The table below lists the distance to the site's neighbours, maximum gap near the Fermi level and maximum atomic spin moment of 13 point defects in crystals that contain oxygen, calculated with PBEsol in the unnamed plane-wave code.

| crystal | crystal structure | defect | mean distance to neighbours (Å) | max. gap near the Fermi level (eV) | max. spin moment of an atom (μB) |
|---|---|---|---|---|---|
| HfTiO4 | P2_1/m | P-doped, cell of 48 atoms | 1.6910 | 1.359 | 0.13 |
| SiGeO4 | C2 | Ga-doped, cell of 36 atoms | 1.8182 | 3.822 | 0.16 |
| TiAl2O5 | Cmcm | Zn-doped, cell of 48 atoms | 2.0336 | 2.824 | 0.21 |
| MoO3 | P2_1/c | P-doped, cell of 32 atoms | 1.5514 | 1.223 | 0.38 |
| SrTiO3 | cubic perovskite | N-doped, cell of 40 atoms | 1.9525 | 1.242 | 0.43 |
| MgTa2O6 | P4_2/mnm | P-doped, cell of 36 atoms | 2.3916 | 0.638 | 0.43 |
| SnO2 | I4_1/amd | P-doped, cell of 30 atoms | 2.4427 | 0.400 | 0.44 |
| ZrSiO4 | I4_1/a | 6.25% N | 1.7311 | 2.814 | 0.48 |
| YTaO4 | C2/c | 12.5% Mo | 1.8760 | 2.628 | 0.51 |
| Ba2HfTiO6 | Pmm2 | 16.7% N | 1.9808 | 1.091 | 0.56 |
| SiO2 | I-42d | 25% Li | 1.9182 | 4.236 | 0.58 |
| ZnGa2O4 | spinel | Ni-doped, cell of 28 atoms | 1.9554 | 0.475 | 1.51 |
| LaAlO3 | R-3c | Eu-doped, cell of 40 atoms | 2.6582 | 3.720 | 6.16 |

Of all entries, SiO2 with 25% Li has the largest maximum gap near the Fermi level at 4.236 eV, while P-doped SnO2 has the smallest at 0.400 eV. In this set, knowing the distance to the site's neighbours of a crystal says little about its maximum gap near the Fermi level. Mean maximum gap near the Fermi level: 3.624 eV for the 3 crystals that contain silicon, 1.560 eV for all others.